**Computed band gap and effective electron mass of crystals that contain caesium**

Here are 14 crystals that contain caesium with their band gap and effective electron mass, calculated with LDA using SIESTA. All structures had been relaxed beforehand with PBEsol. Keep in mind that the mean atomic mass comes from the formula, not from the calculations.

| crystal | structure | band gap (eV) | mean atomic mass (u) | electron mass (mₑ) |
|---|---|---|---|---|
| Cs2Ge2BrCl5 | Cmmm | 0.5 | 67 | 0.1 |
| CsNa3O2 | C2/m | 1.3 | 39 | 0.3 |
| Cs3TaNb2O9 | Cmmm | 1.4 | 61 | 0.4 |
| Cs2Pb2Br3Cl3 | Pmmm | 1.4 | 103 | 0.2 |
| CsInS2 | I-42d | 1.9 | 78 | 0.3 |
| Cs6Br4O | R-3c | 1.9 | 103 | 0.3 |
| Cs6I4O | R-3c | 2.1 | 120 | 0.3 |
| CsKSnCl6 | P4/nmm | 2.2 | 56 | 0.5 |
| CsKSnCl6 | P4_2/mmc | 2.2 | 56 | 0.5 |
| CsNbWO6 | Imma | 2.7 | 56 | 0.7 |
| Cs2Ba2BrCl5 | Cmmm | 4.3 | 80 | 0.4 |
| Cs2Ca2BrCl5 | Cmmm | 4.9 | 60 | 0.4 |
| Cs3Ca2Cl7 | I4/mmm | 5.0 | 61 | 0.4 |
| CsPH2O4 | P2_1/m | 5.1 | 29 | 0.5 |

- Where the effective electron mass is larger, the band gap tends to be larger too.
- Cs3TaNb2O9 and Cs6I4O go the other way. The effective electron mass is 0.4 mₑ for Cs3TaNb2O9 and 0.3 mₑ for Cs6I4O, so larger for Cs3TaNb2O9, but the band gap of Cs3TaNb2O9 is smaller, 1.4 eV against 2.1 eV.
- Looking at band gap, CsPH2O4 comes out highest at 5.1 eV and Cs2Ge2BrCl5 lowest at 0.5 eV.